The substitution energy and change in volume per atom of 6 titanium-doped crystals that contain oxygen follow, all computed in the unnamed plane-wave code with PBE.

| crystal | crystal structure | defect | substitution energy (eV) | change in volume (%) |
|---|---|---|---|---|
| Ta2O5 | Cmmm | Ti-doped, cell of 28 atoms | 1.8 | -0.7 |
| Sc2Si2O7 | C2/m | Ti-doped, cell of 55 atoms | 2.4 | -0.5 |
| V2ZnO6 | C2 | Ti-doped, cell of 36 atoms | 0.6 | 2.3 |
| Na3VO4 | I-42m | Ti-doped, cell of 32 atoms | 1.6 | 1.3 |
| ScTaO4 | C2/c | Ti-doped, cell of 24 atoms | 2.4 | -0.2 |
| Y2Si2O7 | C2/m | Ti-doped, cell of 44 atoms | 3.0 | -2.3 |

At the top in change in volume per atom stands Ti-doped V2ZnO6 with 2.3 %, at the bottom Ti-doped Y2Si2O7 with -2.3 %. Across the table, substitution energies and changes in volume per atom mostly move in opposite directions. Compare Ti-doped ScTaO4 with Ti-doped Ta2O5: the substitution energy of Ti-doped ScTaO4 is higher at 2.4 eV (against 1.8 eV), but its change in volume per atom of -0.2 % is larger than the -0.7 % of Ti-doped Ta2O5. The defects are neutral. Their energies refer to atoms exchanged with the pure elements.